**Point defects in crystals that contain phosphorus: maximum gap near the Fermi level and maximum atomic spin moment**

Listed are 8 point defects in crystals that contain phosphorus and their maximum gap near the Fermi level and maximum atomic spin moment. The calculations used PBEsol and were carried out in Quantum ESPRESSO.

| crystal | crystal structure | defect | max. gap near the Fermi level (eV) | max. spin moment of an atom (μB) |
|---|---|---|---|---|
| LiZnPS4 | I-4 | Zn-on-P antisite, cell of 35 atoms | 2.257 | 0.3 |
| In2PO5 | P-1 | As-doped, cell of 32 atoms | 0.897 | 0.2 |
| TlPF6 | R-3m | Pb-doped, −1% biaxial strain in the (0001) plane, cell of 32 atoms | 4.659 | 0.2 |
| Fe3PO7 | R3m | Cl-doped, cell of 33 atoms | 0.229 | 3.6 |
| AlP | zinc blende | Al-on-P antisite, cell of 32 atoms | 0.378 | 0.3 |
| FePS3 | – | P vacancy, sheet, cell of 29 atoms | 0.277 | 0.5 |
| Al2AsP | R3m | Al-on-As antisite, +1.2% biaxial strain in the (0001) plane, cell of 28 atoms | 0.470 | 0.2 |
| ScAlP2 | P3m1 | 5.56% Si | 0.822 | 0.2 |

Among these crystals, Pb-doped TlPF6 has the largest maximum gap near the Fermi level (4.659 eV) and Cl-doped Fe3PO7 the smallest maximum gap near the Fermi level (0.229 eV). As a rule here, the maximum gap near the Fermi level is smaller in crystals whose maximum atomic spin moment is larger. Compare the Zn-on-P antisite in LiZnPS4 with the Al-on-As antisite in Al2AsP. With 0.3 μB against 0.2 μB, the Zn-on-P antisite in LiZnPS4 has the larger maximum atomic spin moment. Its maximum gap near the Fermi level, however, is larger, at 2.257 eV against 0.470 eV.